The table lists substitution energy and distance to the site's neighbours for 8 iron-doped crystals that contain cobalt. All values were obtained from MACE-MPA-0 calculations in MACE 0.3.16.

```
crystal  crystal structure                      defect  substitution energy (eV)  mean distance to neighbours (Å)
CrCo2Si            Heusler  Fe-doped, cell of 32 atoms                    −0.204                            2.420
TaCo2          cubic Laves  Fe-doped, cell of 24 atoms                    −0.001                            2.381
LiCo2             P6_3/mmc  Fe-doped, cell of 36 atoms                     0.095                            2.382
Co                     hcp  Fe-doped, cell of 36 atoms                     0.099                            2.503
AlCo                  R-3m  Fe-doped, cell of 32 atoms                     0.230                            2.597
MnCo2Sn            Heusler  Fe-doped, cell of 32 atoms                     0.457                            2.595
YGa5Co              P4/mmm  Fe-doped, cell of 28 atoms                     0.479                            2.473
CoNiSn4             P4/mmm  Fe-doped, cell of 24 atoms                     0.819                            2.701
```

In general, distance to the site's neighbours and substitution energy rise together in this set. For Fe-doped AlCo and Fe-doped YGa5Co, the trend is reversed: 2.597 Å against 2.473 Å in distance to the site's neighbours, but 0.230 eV against 0.479 eV in substitution energy, so the substitution energy of Fe-doped AlCo is lower. We find the lowest substitution energy for Fe-doped CrCo2Si, −0.204 eV, and the highest for Fe-doped CoNiSn4, 0.819 eV. All defects are neutral, and their energies refer to atoms exchanged with the pure elements.